**Calculated maximum atomic spin moment and density of states near the Fermi level for films with (111) faces**

Here are 11 films with (111) faces with their maximum atomic spin moment and density of states near the Fermi level. These values come from WC calculations run in FLEUR. Before these calculations, the structures had been relaxed with a different method, PBE.

```
crystal       crystal structure                    film  max. spin moment of an atom (μB)  DOS within 0.2 eV of the Fermi level (states/eV per atom)
MnPt3(111)           Cu3Au type                  11.3 Å                             4.018                                                        0.9
Fe2Ag(111)                    –  7 Å, Fe at the surface                             3.147                                                        1.7
FeNi3(111)           Cu3Au type                   6.1 Å                             2.979                                                        0.9
Fe3Pd(111)           Cu3Au type                   8.6 Å                             2.873                                                        1.2
Fe(111)                     bcc                  10.6 Å                             2.772                                                        1.2
CoRh(111)                     –  9 Å, Co at the surface                             2.001                                                        1.7
Co2Ag(111)                    –  7 Å, Co at the surface                             1.976                                                        2.0
Ni3Pt(111)           Cu3Au type                   4.2 Å                             0.780                                                        1.9
Ni(111)                     fcc                  16.3 Å                             0.708                                                        1.8
FeSi2(111)             fluorite                  15.6 Å                             0.000                                                        0.9
Co2WSi3(111)                  –  12 Å, W at the surface                             0.000                                                        0.5
```

Sorting by density of states near the Fermi level doesn't put the maximum atomic spin moment values in any recognisable order for this table.